Crystals that contain sulfur compared by volume per atom, density and formation energy

The table below lists the volume per atom, density and formation energy of 8 crystals that contain sulfur, as calculated with PW91 in VASP. No calculation enters the mean atomic mass, which is determined by the formula of each crystal.

| crystal | mean atomic mass (u) | volume per atom (Å³) | density (g/cm³) | formation energy (eV/atom) |
|---|---|---|---|---|
| OsS2 (rutile) | 85 | 17.8 | 7.92 | -0.199 |
| AlGaS3 (R3c) | 39 | 18.1 | 3.54 | -0.784 |
| AlGa2InS6 (R3) | 47 | 19.5 | 4.04 | -0.643 |
| GaInS3 (R3c) | 56 | 20.8 | 4.49 | -0.505 |
| Cs2Ga2SO3 (R-3m) | 61 | 22.9 | 4.40 | -1.569 |
| SiS2 (I-42d) | 31 | 23.0 | 2.21 | -0.638 |
| Mg2SeS (Ima2) | 40 | 24.9 | 2.67 | -1.373 |
| Mg2Hg2SeS3 (P3m1) | 78 | 25.9 | 5.01 | -0.781 |

With 7.92 g/cm³, OsS2 shows the highest density of the set, while SiS2, with 2.21 g/cm³, shows the lowest. The mean atomic mass and the density tend to increase together: where the mean atomic mass is higher, the density is mostly higher too. The tendency does not hold for Cs2Ga2SO3 and GaInS3. With a mean atomic mass of 61 u, Cs2Ga2SO3 exceeds GaInS3 (56 u) in this respect, but its density of 4.40 g/cm³ is lower than that of GaInS3, which is 4.49 g/cm³.